### Crystals that contain titanium and their calculated formation energy and maximum atomic spin moment

What you see in the table are the formation energy and maximum atomic spin moment of 13 crystals that contain titanium, calculated with PBE using VASP. Keep in mind that the mean atomic mass comes from the formula, not from the calculations.

```
crystal             formation energy (eV/atom)  mean atomic mass (u)  max. spin moment of an atom (μB)
HfTiNb2O8 (C222)                        -2.900                 45.01                               0.6
TiNbMo2O8 (Pmmm)                        -2.311                 38.39                               0.3
TiMnCd2O6 (P4/mmm)                      -1.665                 42.36                               2.6
TiFe2RuO6 (R3)                          -1.627                 35.66                               3.6
HfTi2VS8 (Pmmm)                         -1.084                 48.47                               1.1
TiMnSi (Pnma)                           -0.645                 43.63                               1.6
TiAl2Co3 (Pmma)                         -0.576                 46.44                               0.4
Ti3Cr2Al2C3 (R-3m)                      -0.506                 33.76                               0.0
Ti4Fe2Ge5 (Ibam)                        -0.482                 60.57                               2.0
Sc2Ti5Ni21 (P-3m1)                      -0.464                 55.78                               0.0
Ti2GaFeCo2 (Cmcm)                       -0.371                 56.53                               1.8
Ti4MnTl2 (I4/mcm)                       -0.019                 93.60                               0.0
TiIn3N4 (Pm-3m)                          0.023                 56.04                               0.8
```

As a rough pattern, crystals with a higher mean atomic mass also tend to have a higher formation energy, though not every pair follows it. One pair that breaks the pattern is HfTiNb2O8 and Ti3Cr2Al2C3. The mean atomic mass of HfTiNb2O8 is 45.01 u and that of Ti3Cr2Al2C3 is 33.76 u, yet the formation energy of HfTiNb2O8, -2.900 eV/atom, is lower than the -0.506 eV/atom of Ti3Cr2Al2C3. A quick split helps here: the 4 crystals that contain oxygen come to -2.126 eV/atom in mean formation energy, the others to -0.458 eV/atom. The formation energy spans from -2.900 eV/atom for HfTiNb2O8 up to 0.023 eV/atom for TiIn3N4.